### Point defects in crystals that contain silver: distance to the site's neighbours and change in volume per atom

Here are distance to the site's neighbours and change in volume per atom for 13 point defects in crystals that contain silver. None of these are measured. They were calculated with EAM in LAMMPS 22 Jul 2025.

| crystal | crystal structure | defect | mean distance to neighbours (Å) | change in volume (%) |
|---|---|---|---|---|
| Ag | fcc | 6.25% Fe | 2.842 | -1.694 |
| AgPt | WC type | 12.5% Ni | 2.766 | -1.172 |
| Al6Ag | C2/m | Cu-doped, cell of 28 atoms | 2.821 | -1.024 |
| Al3Ag | Cmmm | Cu-doped, cell of 32 atoms | 2.820 | -0.842 |
| Al4Ag3 | I4/mmm | Cu-doped, cell of 35 atoms | 2.842 | -0.821 |
| Cu3Ag3Au2 | P4mm | Pt-doped, cell of 32 atoms | 2.729 | -0.742 |
| Ag3Au | P-6m2 | 11.1% Pt | 2.850 | -0.561 |
| Al5Ag | C2/m | Pd-doped, cell of 36 atoms | 2.845 | -0.378 |
| Fe2Co3Ag3 | P4mm | 12.5% Ni | 2.445 | -0.107 |
| Mg2AgPd | Cmmm | Au-doped, +1.2% biaxial strain in the (110) plane, cell of 32 atoms | 3.078 | -0.086 |
| Al3Cu4Ag3 | P3m1 | 6.25% Pt | 2.724 | -0.054 |
| Al4Ag | P-6m2 | 16.7% Pb | 3.145 | 4.093 |
| Co2CuAg | P-6m2 | 25% Au | 2.709 | 5.563 |

- There is no clear link between distance to the site's neighbours and change in volume per atom in these data.
- Al3Cu4Ag3 with 6.25% Pt and Co2CuAg with 25% Au have nearly the same distance to the site's neighbours: 2.724 Å and 2.709 Å. Their change in volume per atom differs clearly: -0.054 % against 5.563 %.
- Co2CuAg with 25% Au has the largest change in volume per atom, at 5.563 %. Ag with 6.25% Fe has the smallest, at -1.694 %.